# Calculated change in volume per atom and distance to the site's neighbours of point defects in crystals that contain zinc

For 10 point defects in crystals that contain zinc, the change in volume per atom and distance to the site's neighbours given below were calculated with PET-OMat-S using UPET.

```
crystal      crystal structure                                                               defect  change in volume (%)  mean distance to neighbours (Å)
Zn3Al2Se6                   R3                                            I-doped, cell of 44 atoms                  1.63                             2.95
MgZnTe2                  P-4m2                                                             12.5% Sb                  0.13                             2.72
Zn5Au                    P-62m                                                             6.67% Al                  1.37                             2.81
Y2ZnSe4                 spinel                                                               25% Zr                 -2.70                             2.75
MgZn3O4                  Pm-3m                                           Cu-doped, cell of 32 atoms                 -0.03                             2.16
Zn5Se2S3                    Cm                                                               20% Ga                  4.22                             2.44
ZnBe6Ni                   R-3m                                           Ga-doped, cell of 32 atoms                  3.92                             2.56
Mg2Zn3Cd3O8               P3m1                                                             16.7% Au                  1.55                             2.30
ZnSiN2                    P3m1  C-doped, +3.6% biaxial strain in the (0001) plane, cell of 36 atoms                  0.25                             1.76
Zn2SeS                    P3m1                       25% As, +3% biaxial strain in the (0001) plane                  0.89                             2.43
```

The distance to the site's neighbours of these crystals shows no clear dependence on their change in volume per atom.